# Maximum gap near the Fermi level and maximum atomic spin moment of point defects in crystals that contain nitrogen

Listed below are the maximum gap near the Fermi level and maximum atomic spin moment of 12 point defects in crystals that contain nitrogen. All values were calculated with LDA using CP2K. All structures had been relaxed with PBEsol before the values were calculated.

```
crystal     crystal structure                                                               defect  max. gap near the Fermi level (eV)  max. spin moment of an atom (μB)
SiGe5N8                    Pm                           Ge vacancy (site 1 of 5), cell of 27 atoms                                1.83                             1.032
ScAl2GaN4                  Pm                                           Si-doped, cell of 32 atoms                                2.61                             0.337
Ge3N4                   I-43d                                          N vacancy, cell of 27 atoms                                0.88                             0.189
BN                          –                                    Ge-doped, sheet, cell of 32 atoms                                2.60                             0.750
NaScNCl                   R3m                                  Sc-on-Na antisite, cell of 52 atoms                                2.95                             0.629
Si3N4                   I-43d                                           Ga-doped, cell of 28 atoms                                3.79                             0.107
Si2GeN4                P2_1/m                                            C-doped, cell of 28 atoms                                2.79                             0.730
YAl2N3                 Cmc2_1                                                               25% Zn                                1.95                             0.263
MgScGaSnN4                 Pm  Si-doped, +3.6% biaxial strain in the (100) plane, cell of 32 atoms                                0.22                             0.668
ScAl2InN4                 I-4                                         Sc vacancy, cell of 31 atoms                                1.17                             0.250
GaAl3N4                 Pm-3m                                           Ti-doped, cell of 32 atoms                                2.63                             0.898
V3Ga3N8                    Pm                                           Si-doped, cell of 28 atoms                                0.31                             1.101
```

The maximum atomic spin moment and the maximum gap near the Fermi level do not appear to be related in any clear way here. The largest maximum atomic spin moment in the table is found for Si-doped V3Ga3N8 (1.101 μB), the smallest for Ga-doped Si3N4 (0.107 μB).